## Crystals that contain indium and their calculated elastic constant C13, elastic constant C33 and elastic constant C44

The following table gives the calculated elastic constant C13, elastic constant C33 and elastic constant C44 for each of 7 crystals that contain indium. All values were obtained with optPBE-vdW in VASP.

\begin{tabular}{lrrr}
\hline
crystal & C13 (GPa) & C33 (GPa) & C44 (GPa) \\
\hline
MnIn2 (P4/mmm) & 29 & 147 & 28.40 \\
InAg2Au (P4/mmm) & 70 & 97 & 22.48 \\
InAgO2 (R-3m) & 72 & 278 & 10.35 \\
InCuO2 (R-3m) & 90 & 302 & 17.57 \\
InCu2Au (P4/mmm) & 98 & 113 & 46.30 \\
InAuPd2 (P4/mmm) & 111 & 177 & 65.04 \\
InNi2Au (P4/mmm) & 116 & 169 & 76.06 \\
\hline
\end{tabular}

A higher elastic constant C13 is generally accompanied by a higher elastic constant C44 in this table. One exception is InAgO2. Its elastic constant C13 of 72 GPa exceeds the 29 GPa of MnIn2, while its elastic constant C44, at 10.35 GPa, is lower than that of MnIn2, at 28.40 GPa. Grouping the table, we obtain a mean elastic constant C44 of 52.47 GPa for the 4 crystals that contain gold and of 18.77 GPa for all others. The elastic constant C44 is highest for InNi2Au, which reaches 76.06 GPa, and lowest for InAgO2, which has 10.35 GPa.